This table lists the defect formation energy, maximum shift of a host atom and outward shift of the neighbours of 11 point defects in crystals that contain gold. All values were calculated with r2SCAN in the unnamed plane-wave code.

| crystal | crystal structure | defect | defect formation energy (eV) | max. shift of a host atom (Å) | mean outward shift of neighbours (Å) |
|---|---|---|---|---|---|
| RbIn2Au4 | I4/mcm | In-on-Au antisite, cell of 28 atoms | 0.037 | 0.264 | 0.014 |
| AuPt7 | Fm-3m | Au vacancy, cell of 31 atoms | 0.200 | 0.086 | -0.086 |
| Tl2Au | I4/mcm | Au vacancy, cell of 23 atoms | 0.233 | 0.088 | -0.085 |
| Ag2Au7 | P-31m | Au vacancy (next to 2 Ag and 10 Au), cell of 26 atoms | 0.577 | 0.080 | -0.057 |
| Ni4CuAuSn2 | R-3m | Au-on-Ni antisite (next to 1 Au, 3 Cu, 6 Ni and 4 Sn), cell of 32 atoms | 0.744 | 0.177 | 0.045 |
| Sr2Au2AsP | P-6m2 | Au vacancy (next to 3 P), cell of 23 atoms | 0.863 | 0.091 | 0.019 |
| Cu3AuSn4 | P2/m | Au vacancy, cell of 31 atoms | 0.895 | 0.162 | -0.133 |
| SrGa2Au2 | P4/nmm | Ga vacancy (5-fold site), cell of 29 atoms | 1.143 | 0.340 | -0.089 |
| AuSnAs | C2 | As-on-Au antisite, cell of 36 atoms | 1.185 | 0.179 | 0.036 |
| NaAu2 | I4_1/amd | Au-on-Na antisite, −0.5% biaxial strain in the (001) plane, cell of 24 atoms | 1.839 | 0.113 | -0.029 |
| BaCaAu2Sb2 | P-3m1 | Ba vacancy, cell of 23 atoms | 3.835 | 0.087 | -0.015 |

The Au-on-Ni antisite in Ni4CuAuSn2 has the largest outward shift of the neighbours in the table, at 0.045 Å. The Au vacancy in Cu3AuSn4 has the smallest outward shift of the neighbours, at -0.133 Å. Knowing the outward shift of the neighbours of a crystal in this table does not tell you much about its maximum shift of a host atom. The defect energies are for neutral defects, with atoms exchanged with the pure elements.